**Silicon-doped crystals, calculated distance to the site's neighbours and change in volume per atom**

The 12 silicon-doped crystals in the table come with their distance to the site's neighbours and change in volume per atom. These are CHGNet 0.3.0 results from the chgnet package.

| crystal | crystal structure | defect | mean distance to neighbours (Å) | change in volume (%) |
|---|---|---|---|---|
| InN | rock salt | Si-doped, cell of 32 atoms | 2.59 | 6.46 |
| AlPO4 | I-4 | Si-doped, cell of 30 atoms | 1.62 | 5.42 |
| B2Te5 | I4/m | Si-doped, cell of 28 atoms | 2.58 | 2.67 |
| Al3SbAsP | P3m1 | Si-doped, cell of 24 atoms | 2.49 | 1.30 |
| Mg3BN3 | P4/mmm | Si-doped, cell of 56 atoms | 1.65 | 1.01 |
| AlGa2As3 | Cmc2_1 | Si-doped, cell of 24 atoms | 2.45 | -0.01 |
| CaGaGeH | P3m1 | Si-doped, cell of 36 atoms | 1.55 | -0.23 |
| AlAs | zinc blende | Si-doped, cell of 54 atoms | 2.39 | -0.62 |
| GaP | zinc blende | Si-doped, cell of 32 atoms | 2.27 | -0.79 |
| ScGaIn2O6 | R3 | Si-doped, cell of 40 atoms | 1.85 | -0.91 |
| In3SbP2 | P3m1 | Si-doped, cell of 24 atoms | 2.56 | -2.25 |
| Zn2SnO4 | Imma | Si-doped, cell of 28 atoms | 1.85 | -4.29 |

Of all entries, Si-doped InN has the largest distance to the site's neighbours, 2.59 Å. Si-doped CaGaGeH has the smallest one, 1.55 Å. In these crystals, change in volume per atom and distance to the site's neighbours do not appear to be related in any clear way. The mean distance to the site's neighbours is 1.77 Å for the 3 crystals that contain oxygen. It is 2.28 Å for all other entries.